Below are the shear modulus, elastic constant C13 and elastic constant C33 of 15 crystals of space group P4/mmm, each calculated with PBEsol using VASP.

| crystal | shear modulus (GPa) | C13 (GPa) | C33 (GPa) |
|---|---|---|---|
| Ga2InCu | 3.5 | 62.86 | 70 |
| RbN3 | 6.0 | 11.26 | 71 |
| NaAgCl2 | 13.0 | 26.74 | 70 |
| LiAgCl2 | 13.1 | 34.79 | 70 |
| Mg2AgPt | 25.5 | 90.31 | 96 |
| NiSi | 26.7 | 179.78 | 246 |
| Ti3Pd5 | 44.5 | 135.67 | 293 |
| Ga2FePt | 50.3 | 163.27 | 261 |
| CuAgPt2 | 53.1 | 176.67 | 233 |
| Ti2NbAl5 | 82.3 | 70.04 | 219 |
| MgAlHC | 82.4 | 43.41 | 273 |
| TiAlRu2 | 105.0 | 149.29 | 389 |
| AlCo2Ir | 122.3 | 207.84 | 269 |
| LiGaO2 | 123.2 | 92.60 | 538 |
| TaPt | 130.4 | 193.68 | 467 |

The highest shear modulus in the table belongs to TaPt, at 130.4 GPa, and the lowest to Ga2InCu, at 3.5 GPa. I see a tendency for a higher elastic constant C33 to go with a higher shear modulus. It is not without exceptions. I note an exception in Ti3Pd5 and Ti2NbAl5. The elastic constant C33 is 293 GPa for Ti3Pd5 and 219 GPa for Ti2NbAl5, and the shear modulus is 44.5 GPa and 82.3 GPa, so the shear modulus of Ti3Pd5 is lower. The crystals that contain aluminium, 4 in number, average 98.0 GPa in shear modulus, while the rest average 44.5 GPa.